**A look at Debye temperature, longitudinal speed of sound, minimum direct gap and mean nearest-neighbour distance across crystals that contain lead**

Here are 12 crystals that contain lead, and for each one we've got the Debye temperature, longitudinal speed of sound, minimum direct gap and mean nearest-neighbour distance, computed with PBEsol using the unnamed plane-wave code.

```
crystal,elastic Debye temperature (K),longitudinal speed of sound (km/s),minimum direct gap (eV),mean nearest-neighbour distance (Å)
HfTiPb2O6 (P4mm),326.7,4.552,2.760,2.04
Cs2GePbI6 (Fm-3m),129.6,2.543,0.747,3.21
Pb3SeS2 (P-3m1),222.1,3.546,0.182,2.97
SnPb3Te4 (C2/m),194.8,3.238,0.399,3.18
Cs2PbO3 (Cmcm),149.3,2.899,1.603,2.38
Ba2TiPbO6 (Amm2),409.8,5.249,1.338,2.12
BaTa2Al2Pb3O12 (I4mm),494.5,5.987,1.679,2.09
CsRbPb2Cl6 (Pmn2_1),140.6,2.494,3.345,2.93
Na2PbO2 (P2_12_12_1),246.5,3.157,2.336,2.22
Lu2Pb2O7 (C2/m),227.6,4.010,1.116,2.08
Pb3TeSeS (P3m1),204.1,3.338,0.355,3.04
ZrAl2PbO6 (P4/mmm),640.5,7.182,2.649,1.98
```

There's a general trend here: the higher the longitudinal speed of sound, the higher the Debye temperature, more or less. Pb3SeS2 and Na2PbO2 don't follow the trend. The longitudinal speed of sound of Pb3SeS2 is 3.546 km/s, that of Na2PbO2 3.157 km/s, yet Pb3SeS2 has the lower Debye temperature: 222.1 K against 246.5 K. If you split off the 3 crystals that contain caesium, their average Debye temperature is 139.8 K, compared with 329.6 K for the others. Of all the crystals listed, ZrAl2PbO6 comes out with the highest Debye temperature, 640.5 K, while Cs2GePbI6 has the lowest, 129.6 K.